Calculated band gaps for crystals that contain oxygen

We calculated the band gaps of 11 crystals that contain oxygen with LDA in ABINIT 10.8.3, and the table collects the results. Each crystal structure had been relaxed with HSE06 beforehand. Only the mean atomic mass is taken from the formula. The other values are calculated. Whether every crystal listed here can actually be made is not settled by these calculations, and some are purely hypothetical.

| crystal | band gap (eV) | mean atomic mass (u) |
|---|---|---|
| YBiO3 (P-3m1) | 2.07 | 69 |
| SrHfO3 (R-3c) | 4.06 | 63 |
| BaSnO3 (cubic perovskite) | 0.73 | 61 |
| Ba2HfTiO6 (P4mm) | 2.44 | 60 |
| NaTaO3 (R3c) | 2.80 | 50 |
| Zr2HfTiS4O4 (C2) | 0.54 | 50 |
| Ba2Al3InO8 (P3) | 2.86 | 43 |
| YAsO3 (R3m) | 4.18 | 42 |
| GaAsO3 (R3m) | 2.43 | 39 |
| KNbO3 (R3m) | 2.48 | 36 |
| CuScO2 (R-3m) | 2.22 | 35 |

The mean atomic mass does not follow the band gap in any clear way here.